Each of the 10 crystals that contain aluminium in this table has its band gap and effective electron mass given, calculated with r2SCAN in VASP 6.6.1.

```
crystal              band gap (eV)  electron mass (mₑ)
AlGaB2N4 (Cm)                 4.48                0.62
YAl2BiO6 (P-3m1)              2.34                0.46
Y2AlGaO6 (R3)                 4.25                0.45
Y2Sc3Al2InN8 (Pmm2)           1.11                0.35
Al4As3P (R3m)                 1.73                0.32
Sc6AlInN8 (Pmm2)              0.81                0.30
Al5AuS8 (F-43m)               1.65                0.25
AlGaCu2Se2S2 (C2)             1.35                0.18
Al5Ga3Sb2As6 (Cm)             1.09                0.11
AlGa2InSb4 (Cm)               0.54                0.04
```

The effective electron mass ranges from 0.04 mₑ for AlGa2InSb4 up to 0.62 mₑ for AlGaB2N4. Crystals with a larger band gap mostly have a larger effective electron mass too. Compare Al5AuS8 and Y2Sc3Al2InN8. The band gap of Al5AuS8 is larger, 1.65 eV against 1.11 eV, but its effective electron mass is smaller: 0.25 mₑ against 0.35 mₑ. AlGaCu2Se2S2 and Sc6AlInN8 also break the tendency. AlGaCu2Se2S2 has the larger band gap of the two, 1.35 eV against 0.81 eV, while its effective electron mass of 0.18 mₑ is smaller than the 0.30 mₑ of Sc6AlInN8. Y2Sc3Al2InN8 and Al5Ga3Sb2As6 have nearly the same band gap, 1.11 eV and 1.09 eV, but clearly different effective electron masses: 0.35 mₑ against 0.11 mₑ.